# Crystals that contain iodine: effective hole mass and elastic constant C13

This entry lists 8 crystals that contain iodine together with their effective hole mass and elastic constant C13, which I obtained from rVV10 calculations in the unnamed code.

```
crystal          hole mass (mₑ)  C13 (GPa)
PTeI (P3m1)               0.350      16.19
HgI2 (P4_2/nmc)           0.358      14.96
AsTeI (P3m1)              0.401      16.29
CdI2 (P4_2/nmc)           0.597      13.49
SnPb2I6 (P-3m1)           0.670      12.81
Sn3I5Br (P3m1)            0.795      12.49
GeSn3I8 (R-3m)            0.807      11.26
Pb3I5Br (P3m1)            0.818      13.17
```

On the whole, the effective hole mass is smaller where the elastic constant C13 is higher. Pb3I5Br does not fit this: its elastic constant C13 is higher than that of Sn3I5Br (13.17 GPa against 12.49 GPa), yet its effective hole mass is larger (0.818 mₑ against 0.795 mₑ).